## Table of density of states near the Fermi level and work function for films that contain titanium

In the following table you will find 6 films that contain titanium together with their density of states near the Fermi level and work function. All of these numbers were calculated with BLYP in SIESTA 5.4.2. Before these calculations, I relaxed the crystal structures with PBE.

```
crystal	crystal structure	film	DOS within 0.2 eV of the Fermi level (states/eV per atom)	work function (eV)
HfTiN(100)	Pmn2_1	6.3 Å	0.973	2.39
TiCu(11-20)	WC type	6.8 Å	1.262	2.86
TiNiSiGe(100)	Pmn2_1	7.7 Å	0.564	3.80
TiVSi4(010)	Amm2	7.0 Å	0.542	3.92
YTiSi(100)	P4/nmm	6.1 Å	1.172	2.64
TiSi2(001)	Cmcm	3.6 Å	0.763	3.74
```

The largest work function in the table belongs to TiVSi4(010), at 3.92 eV, and the smallest to HfTiN(100), at 2.39 eV. On the whole, the density of states near the Fermi level is lower where the work function is larger, though not in every case. Compare TiCu(11-20) with HfTiN(100). Although TiCu(11-20) has the larger work function, 2.86 eV against 2.39 eV, its density of states near the Fermi level of 1.262 states/eV per atom is higher than that of HfTiN(100), 0.973 states/eV per atom.